The table below lists work function, surface energy and density of states near the Fermi level for 8 films that contain niobium. These are calculated values, obtained with PBE using Quantum ESPRESSO.

```
crystal         crystal structure    film  work function (eV)  surface energy (J/m²)  DOS within 0.2 eV of the Fermi level (states/eV per atom)
TiNbSi4(010)                 Amm2   3.6 Å                 4.7                    2.0                                                       0.98
TaNbAsP(100)                 Imm2   5.1 Å                 4.6                    2.4                                                       0.82
Nb4PBr(110)                  P4mm   9.5 Å                 4.2                    1.0                                                       0.72
TaNbC2(11-20)               P-6m2   4.6 Å                 3.9                    2.5                                                       0.60
NbWO4(010)                   Cmmm  10.7 Å                 4.6                    1.1                                                       0.48
Ta2NbV2C5(010)               Immm   6.6 Å                 3.7                    1.4                                                       0.47
TaNbCN(11-20)                 R3m   7.9 Å                 3.9                    2.7                                                       0.40
TaNb2C3(001)               I4/mmm  13.4 Å                 3.5                    1.5                                                       0.32
```

Crystals with a higher density of states near the Fermi level tend to have a larger work function as well, though this is a tendency rather than a strict rule. Nb4PBr(110) goes against this. Its density of states near the Fermi level is higher than that of NbWO4(010) (0.72 states/eV per atom against 0.48 states/eV per atom), yet its work function is smaller (4.2 eV against 4.6 eV). The largest work function in the table belongs to TiNbSi4(010) (4.7 eV), and the smallest to TaNb2C3(001) (3.5 eV). Averaged over the 4 entries that contain carbon, the work function is 3.8 eV, compared with 4.5 eV for the remaining ones.